Minimum direct gap, ionisation energy and surface energy of films that contain niobium

The table lists the minimum direct gap, ionisation energy and surface energy of 12 films that contain niobium. All values were calculated with PBEsol in Quantum ESPRESSO.

```json
[
  {"crystal": "LiNbO2(11-20)", "crystal structure": "P6_3/mmc", "film": "7.2 Å", "minimum direct gap (eV)": 0.333, "ionisation energy (eV)": 3.05, "surface energy (J/m²)": 2.4},
  {"crystal": "NbNO(010)", "crystal structure": "P2_1/c", "film": "10.0 Å", "minimum direct gap (eV)": 0.822, "ionisation energy (eV)": 3.13, "surface energy (J/m²)": 2.9},
  {"crystal": "Nb2Te3(010)", "crystal structure": "C2/m", "film": "3.6 Å", "minimum direct gap (eV)": 0.220, "ionisation energy (eV)": 4.64, "surface energy (J/m²)": 0.8},
  {"crystal": "MgNb2O5(001)", "crystal structure": "Cmcm", "film": "9.8 Å", "minimum direct gap (eV)": 0.533, "ionisation energy (eV)": 4.69, "surface energy (J/m²)": 0.7},
  {"crystal": "HfNb2O6(001)", "crystal structure": "P4_2/mnm", "film": "4.5 Å", "minimum direct gap (eV)": 1.766, "ionisation energy (eV)": 4.71, "surface energy (J/m²)": 1.5},
  {"crystal": "NbCoO4(110)", "crystal structure": "C2/m", "film": "7.2 Å", "minimum direct gap (eV)": 0.307, "ionisation energy (eV)": 5.82, "surface energy (J/m²)": 1.0},
  {"crystal": "LiNbS3(11-20)", "crystal structure": "R-3", "film": "9.2 Å", "minimum direct gap (eV)": 0.883, "ionisation energy (eV)": 6.30, "surface energy (J/m²)": 0.4},
  {"crystal": "NaNbO3(10-11)", "crystal structure": "R-3", "film": "8.9 Å", "minimum direct gap (eV)": 3.982, "ionisation energy (eV)": 6.45, "surface energy (J/m²)": 0.7},
  {"crystal": "NbAlO4(010)", "crystal structure": "P2_12_12", "film": "9.9 Å", "minimum direct gap (eV)": 2.377, "ionisation energy (eV)": 6.61, "surface energy (J/m²)": 1.2},
  {"crystal": "NbVO5(010)", "crystal structure": "Cm", "film": "9.3 Å", "minimum direct gap (eV)": 1.817, "ionisation energy (eV)": 6.70, "surface energy (J/m²)": 0.6},
  {"crystal": "NbInO4(001)", "crystal structure": "P2/c", "film": "10.3 Å", "minimum direct gap (eV)": 2.709, "ionisation energy (eV)": 6.78, "surface energy (J/m²)": 1.3},
  {"crystal": "LaNbO4(010)", "crystal structure": "C2/c", "film": "17.1 Å", "minimum direct gap (eV)": 3.528, "ionisation energy (eV)": 6.90, "surface energy (J/m²)": 1.0}
]
```

Crystals with a higher ionisation energy mostly have a larger minimum direct gap. One exception is NbCoO4(110). It has a higher ionisation energy than NbNO(010) (5.82 eV against 3.13 eV), but a smaller minimum direct gap (0.307 eV against 0.822 eV).